**Minimum optical phonon frequency and Young's modulus of crystals of space group Pm**

The minimum optical phonon frequency and Young's modulus shown here were obtained from MACE-MPA-0 calculations in MACE for 12 crystals of space group Pm.

```
crystal      min. optical phonon at Γ (cm⁻¹)  Young's modulus (GPa)
MnFe2NiB4                              143.9                  332.6
Ni3RuSi4                               128.3                  213.4
Zr2HfTiSi4                             111.7                  249.9
Co2NiRuGe4                              98.1                  163.9
FeCo4W3P4                               90.7                  268.1
Al3Ga3In2N8                             83.9                  220.2
CoNi6PtSi4                              80.3                  169.7
NiPd3Ge4                                78.5                  110.2
Al3CoNiCu                               77.4                  183.3
Si2PbN4                                 41.9                  137.8
NiAg2PtSi4                              28.4                   69.9
Hg8Te3Se2S3                             18.1                   35.9
```

I found that a higher minimum optical phonon frequency usually went together with a higher Young's modulus. Ni3RuSi4 and FeCo4W3P4 went against this. With 128.3 cm⁻¹, Ni3RuSi4 had a higher minimum optical phonon frequency than FeCo4W3P4, which had 90.7 cm⁻¹. Even so, the Young's modulus of Ni3RuSi4, 213.4 GPa, was lower than that of FeCo4W3P4, 268.1 GPa. The highest Young's modulus in the table was found for MnFe2NiB4, at 332.6 GPa, while the lowest Young's modulus was that of Hg8Te3Se2S3, at 35.9 GPa.

Calculations like these said nothing about whether the crystals can all be made. Some of them have never been more than paper structures.